**Point defects in crystals that contain scandium: defect formation energy and maximum atomic spin moment**

Calculated data: defect formation energy and maximum atomic spin moment of 12 point defects in crystals that contain scandium. Method: r2SCAN. Program: VASP.

| crystal | crystal structure | defect | defect formation energy (eV) | max. spin moment of an atom (μB) |
|---|---|---|---|---|
| ScAsO4 | I4_1/amd | H interstitial, cell of 37 atoms | 1.4 | 0.2 |
| ScGaN2 | P3m1 | N interstitial, cell of 37 atoms | 2.4 | 0.4 |
| Sc2AlGaN4 | I-4 | N interstitial, cell of 33 atoms | 2.6 | 0.3 |
| ScAl2N3 | P6_3mc | N vacancy (next to 1 Al and 3 Sc), cell of 47 atoms | 4.6 | 0.1 |
| Sc3AlIn2N6 | P4mm | In vacancy (site 2 of 2), cell of 47 atoms | 4.8 | 0.3 |
| ScInN2 | Pmc2_1 | In vacancy, cell of 31 atoms | 6.7 | 0.5 |
| Sc3AlGa2N6 | Cm | Ga vacancy (site 1 of 2), cell of 35 atoms | 6.8 | 0.5 |
| ScGaCu2O4 | P-3m1 | Ga vacancy, cell of 31 atoms | 7.0 | 0.2 |
| MgScGaO4 | Imma | Mg vacancy, cell of 27 atoms | 9.5 | 0.4 |
| LaScSi2O7 | C2 | Si vacancy, cell of 32 atoms | 13.2 | 0.9 |
| ScInO3 | R-3 | Sc vacancy, cell of 39 atoms | 14.2 | 0.6 |
| YScTa2O8 | P2 | Ta vacancy (site 1 of 2), cell of 23 atoms | 18.4 | 0.8 |

The Ta vacancy in YScTa2O8 has the highest defect formation energy in the table, 18.4 eV. The H interstitial in ScAsO4 has the lowest defect formation energy, 1.4 eV. The defect formation energy follows the maximum atomic spin moment in most cases. A larger maximum atomic spin moment tends to mean a higher defect formation energy. An example that breaks the trend is the N interstitial in ScGaN2, whose maximum atomic spin moment of 0.4 μB is larger than the 0.2 μB of the Ga vacancy in ScGaCu2O4, but whose defect formation energy of 2.4 eV is lower than the 7.0 eV of the Ga vacancy in ScGaCu2O4. Defects: neutral. Reference for exchanged atoms: the pure elements.